# Results for films with (110) faces: mean nearest-neighbour distance and density of states near the Fermi level

Using VASP 6.6.1 at the PBEsol level, we calculated the mean nearest-neighbour distance and density of states near the Fermi level of 12 films with (110) faces. The values are listed below.

| crystal | crystal structure | film | mean nearest-neighbour distance (Å) | DOS within 0.2 eV of the Fermi level (states/eV per atom) |
|---|---|---|---|---|
| W(110) | bcc | 6.7 Å | 2.6755 | 0.90 |
| Pd(110) | fcc | 11.0 Å | 2.6790 | 2.19 |
| AlRu(110) | CsCl type | 8.4 Å | 2.5641 | 0.86 |
| AlGaRu2(110) | P4/mmm | 4.2 Å | 2.5726 | 1.59 |
| Au(110) | bcc | 4.6 Å | 2.8036 | 0.32 |
| Cu2Au(110) | – | 8 Å, Au at the surface | 2.5176 | 0.32 |
| V2RuMo(110) | Heusler | 8.5 Å | 2.5178 | 0.84 |
| CuAu3(110) | P4/mmm | 6.1 Å | 2.6886 | 0.36 |
| YNbPd(110) | I4mm | 4.6 Å | 2.6315 | 1.13 |
| CoSi2(110) | fluorite | 3.8 Å | 2.2678 | 0.62 |
| PbBi(110) | P4/mmm | 4.9 Å | 3.1925 | 0.47 |
| Co3Ni(110) | P4/mmm | 5.2 Å | 2.4082 | 1.48 |

Knowing the density of states near the Fermi level of a crystal in this table tells us little about its mean nearest-neighbour distance. PbBi(110) has the largest mean nearest-neighbour distance in the table, at 3.1925 Å, whereas the smallest mean nearest-neighbour distance belongs to CoSi2(110), at 2.2678 Å.